For 6 crystals of space group R-3 we calculated the mean nearest-neighbour distance and lattice parameter c with BLYP in SIESTA, and the table collects those values. Keep in mind that the mean atomic mass comes from the formula, not from the calculations.

```
crystal,mean nearest-neighbour distance (Å),c (Å),mean atomic mass (u)
La3Co2,2.75,16.2707,106.92
La3Pt2,3.05,17.7987,161.38
La3Ir2,2.98,17.8387,160.23
GaInO3,2.05,14.5351,46.51
KTaO3,2.10,18.2568,53.61
La3Ni2,2.85,16.4937,106.82
```

For mean nearest-neighbour distance, the two ends are La3Pt2 at 3.05 Å and GaInO3 at 2.05 Å. So mean nearest-neighbour distance and mean atomic mass tend to rise together, and a larger mean nearest-neighbour distance generally means a higher mean atomic mass. Not every crystal fits, though. La3Ni2 has a mean nearest-neighbour distance of 2.85 Å against 2.75 Å for La3Co2, but its mean atomic mass, at 106.82 u, is lower than the 106.92 u of La3Co2.